Crystals that contain nitrogen: calculated formation energy, density and volume per atom

Calculations with vdW-DF-C09 in SIESTA supplied the formation energy, density and volume per atom shown here for 11 crystals that contain nitrogen. Mean atomic mass is not a calculated result but follows from the chemical formula.

| crystal | structure | formation energy (eV/atom) | mean atomic mass (u) | density (g/cm³) | volume per atom (Å³) |
|---|---|---|---|---|---|
| AlBSbN | Pmm2 | −0.05 | 43.4 | 4.47 | 16.1 |
| Si3N4 | I-43d | −1.35 | 20.0 | 3.41 | 9.8 |
| LiH2N | Fddd | −0.67 | 5.7 | 1.24 | 7.7 |
| GaIn4As3N2 | R3m | −0.06 | 78.2 | 5.84 | 22.2 |
| SnNF | half-Heusler | −1.00 | 50.6 | 6.79 | 12.4 |
| SiGe3Sn2N8 | Pm | −0.25 | 42.5 | 5.21 | 13.6 |
| Zr4Hf4C3N5 | Cm | −1.85 | 74.1 | 10.21 | 12.0 |
| GaIn3As2N2 | R3m | −0.02 | 74.0 | 5.95 | 20.7 |
| Ge5SnN8 | Pm | −0.17 | 42.4 | 5.36 | 13.1 |
| Hf3Ge3N8 | R3 | −0.96 | 61.8 | 7.71 | 13.3 |
| Si3Ge3N8 | Pm | −0.79 | 29.6 | 4.23 | 11.6 |

In general, a higher formation energy goes with a larger volume per atom in this table. For LiH2N (formation energy −0.67 eV/atom, volume per atom 7.7 Å³) and SnNF (formation energy −1.00 eV/atom, volume per atom 12.4 Å³), the tendency fails: the higher formation energy belongs to LiH2N, yet its volume per atom is smaller. GaIn3As2N2 has the highest formation energy in the table, at −0.02 eV/atom, and Zr4Hf4C3N5 the lowest, at −1.85 eV/atom.